For 9 carbon-doped crystals that contain nitrogen, the distance to the site's neighbours, maximum gap near the Fermi level and change in volume per atom were computed at the LDA level with VASP 6.6.1. The values are given in the table.

| crystal | crystal structure | defect | mean distance to neighbours (Å) | max. gap near the Fermi level (eV) | change in volume (%) |
|---|---|---|---|---|---|
| ScGaN2 | R-3m | C-doped, cell of 28 atoms | 2.168 | 1.069 | 0.9 |
| MgGeN2 | Pna2_1 | C-doped, cell of 32 atoms | 2.023 | 2.207 | 1.0 |
| GaAlN2 | P-4m2 | C-doped, cell of 32 atoms | 1.939 | 2.565 | 0.9 |
| AlGaB2N4 | P3m1 | C-doped, cell of 32 atoms | 1.537 | 2.616 | 0.4 |
| Mg2SiGeN4 | Pc | C-doped, cell of 32 atoms | 2.017 | 2.799 | 1.2 |
| GaAl3N4 | P3m1 | C-doped, cell of 32 atoms | 1.943 | 3.006 | 1.2 |
| Si9Ge3N16 | P1 | C-doped, cell of 28 atoms | 1.820 | 3.228 | 1.5 |
| MgSiN2 | Pna2_1 | C-doped, cell of 32 atoms | 1.819 | 3.424 | 1.3 |
| AlB5N6 | Cm | C-doped, cell of 48 atoms | 1.609 | 4.274 | 0.5 |

The largest distance to the site's neighbours in the table was found for C-doped ScGaN2, at 2.168 Å, and the smallest for C-doped AlGaB2N4, at 1.537 Å. Across the table, the distance to the site's neighbours mostly decreased where the maximum gap near the Fermi level increased. The tendency did not hold for C-doped Si9Ge3N16 compared with C-doped AlGaB2N4: with a larger maximum gap near the Fermi level (3.228 eV against 2.616 eV), C-doped Si9Ge3N16 had a larger distance to the site's neighbours, 1.820 Å against 1.537 Å. For C-doped GaAlN2 and C-doped AlGaB2N4, the maximum gap near the Fermi level was almost equal (2.565 eV against 2.616 eV), whereas the distance to the site's neighbours differed clearly (1.939 Å against 1.537 Å). The 4 crystals that contain aluminium had a mean distance to the site's neighbours of 1.757 Å, compared with 1.969 Å for the others.